# Refractive index and mean nearest-neighbour distance computed for crystals that contain fluorine

For 10 crystals that contain fluorine, refractive index and mean nearest-neighbour distance were calculated with PBE+D3(BJ) using VASP. The results are given below.

```
crystal         long-wavelength refractive index  mean nearest-neighbour distance (Å)
MgB2F8 (P-3m1)                             1.343                                1.458
AsF5 (I4/m)                                1.468                                1.762
GeF4 (I4/mmm)                              1.520                                1.797
TaF5 (I4/m)                                1.529                                1.912
BiAsF10 (P4/m)                             1.550                                1.897
AlOF (Pmmn)                                1.571                                1.852
BiF5 (I4/m)                                1.637                                2.027
TiF4 (I4/mmm)                              1.709                                1.859
PbF4 (I4/mmm)                              1.737                                2.068
NaAsNF (R3m)                               2.335                                2.109
```

In general, where the refractive index is higher, the mean nearest-neighbour distance is larger too. The tendency does not hold for AlOF compared with TaF5. Although the refractive index of AlOF is higher (1.571 against 1.529), its mean nearest-neighbour distance, 1.852 Å, is smaller than the 1.912 Å of TaF5. Of all entries, NaAsNF has the highest refractive index, 2.335, and MgB2F8 the lowest, 1.343.